PBEsol calculations in VASP 6.6.1 give the net spin moment per atom, degree of spin polarisation near the Fermi level and formation energy of the 9 crystals of space group P4/mmm listed here.

```
crystal    net moment per atom (μB)  degree of spin polarisation (%)  formation energy (eV/atom)
Mn3NiO                          1.5                            33.32                      −0.150
Mn2NiPd                         2.2                            46.07                      −0.008
Ga2FeCo                         0.1                            50.85                      −0.251
Ca2MnZnO6                       0.2                            58.18                      −1.943
Co2NiPt                         1.2                            63.75                      −0.057
FeCo7                           1.7                            64.67                       0.023
K2MnCoF6                        0.8                            71.78                      −2.343
CaTi3O6                         0.2                            72.48                      −2.760
Mn3GaCo4                        1.5                            92.92                      −0.117
```

Of all entries, FeCo7 has the highest formation energy (0.023 eV/atom) and CaTi3O6 the lowest (−2.760 eV/atom). In most cases, the crystals with the higher formation energy also have the larger net spin moment per atom. Ga2FeCo and K2MnCoF6 run against this: Ga2FeCo has the higher formation energy (−0.251 eV/atom against −2.343 eV/atom), yet its net spin moment per atom is smaller (0.1 μB against 0.8 μB). For the 3 crystals that contain nickel, the mean formation energy is −0.072 eV/atom. For the rest it is −1.232 eV/atom.